### Volume per atom, c-axis product of resistivity and mean free path and Drude plasma energy for crystals of space group R-3m, as calculated

The table below lists the volume per atom, c-axis product of resistivity and mean free path and Drude plasma energy of 14 crystals of space group R-3m, all calculated with r2SCAN in the unnamed code.

\begin{tabular}{lrrr}
\hline
crystal & volume per atom (Å³) & c-axis product of resistivity and mean free path (×10⁻¹⁶ Ω m²) & Drude plasma energy (eV) \\
\hline
Y2Si & 30.2 & 26.5 & 2.7 \\
Sr2N & 29.8 & 277.9 & 2.6 \\
Lu & 28.9 & 8.6 & 3.6 \\
CaGe2 & 23.9 & 57.0 & 1.9 \\
CdAg2 & 18.3 & 9.9 & 8.3 \\
Hf2Al3Pd & 16.9 & 11.7 & 3.8 \\
Ti2C & 13.2 & 19.7 & 3.8 \\
Ti2AlN & 13.2 & 14.8 & 3.8 \\
V2AlC & 12.1 & 10.4 & 3.9 \\
ZrTiC2 & 11.6 & 24.1 & 3.5 \\
Mg2Ni3B & 11.5 & 7.7 & 4.1 \\
ScHfN2 & 11.5 & 10.3 & 6.8 \\
Cu & 11.4 & 7.1 & 8.9 \\
WB2 & 9.1 & 6.5 & 6.8 \\
\hline
\end{tabular}

Of all the crystals in the table, Y2Si has the largest volume per atom, 30.2 Å³, and WB2 the smallest, 9.1 Å³. As a rule of thumb, a higher Drude plasma energy goes with a smaller volume per atom in this table, with some exceptions. One exception: CdAg2 has a higher Drude plasma energy than ZrTiC2 (8.3 eV against 3.5 eV), while its volume per atom is larger (18.3 Å³ against 11.6 Å³).